For 14 crystals of three elements, the table gives the mean nearest-neighbour distance and formation energy as calculated with TM in VASP.

| crystal | structure | mean nearest-neighbour distance (Å) | formation energy (eV/atom) |
|---|---|---|---|
| Sr3Ga2O6 | I4/mmm | 2.082 | −2.534 |
| Al2Se2S | Cm | 2.323 | −0.895 |
| MnAlNi2 | Heusler | 2.477 | −0.411 |
| LiAlC | half-Heusler | 2.110 | −0.150 |
| Ti7NbC4 | R3m | 2.106 | −0.708 |
| MgCuSb | half-Heusler | 2.655 | −0.257 |
| Ti7TaC4 | R3m | 2.104 | −0.716 |
| InNiSb | half-Heusler | 2.669 | −0.205 |
| Zr3W2N5 | P-6m2 | 2.214 | −1.068 |
| AlCuPt2 | P4/mmm | 2.634 | −0.682 |
| TiNbN2 | Pmm2 | 2.177 | −1.376 |
| Pb2Bi2O7 | Fd-3m | 2.232 | −1.156 |
| TiSi2C3 | P3m1 | 1.907 | −0.182 |
| CdBiO3 | R3 | 2.188 | −1.149 |

No tendency connects the formation energy with the mean nearest-neighbour distance among these crystals.